We run UPET 0.3.1 with PET-OMAD-S on 8 crystals of space group R3m that contain carbon and report their calculated density, mean nearest-neighbour distance and formation energy in the table.

```
crystal     density (g/cm³)  mean nearest-neighbour distance (Å)  formation energy (eV/atom)
Hf6NbC4N3              12.7                               2.2525                     -1.3277
HfTaCN                 14.2                               2.2148                     -1.2737
HfNbCN                 11.0                               2.2250                     -1.2646
HfVCN                  10.4                               2.1347                     -1.1387
B2CS                    3.1                               1.6850                     -0.1099
Nb2Si3C5                4.6                               1.9362                      0.0476
NbSi6Ge2C5              4.2                               2.0273                      0.1195
Si6Ge3PbC4              5.2                               2.0950                      0.1482
```

A higher formation energy tends to go with a lower density in this set. An exception is Si6Ge3PbC4, whose formation energy of 0.1482 eV/atom is higher than that of B2CS (-0.1099 eV/atom), while its density, 5.2 g/cm³, is higher than that of B2CS, 3.1 g/cm³. The formation energy ranges from -1.3277 eV/atom for Hf6NbC4N3 to 0.1482 eV/atom for Si6Ge3PbC4.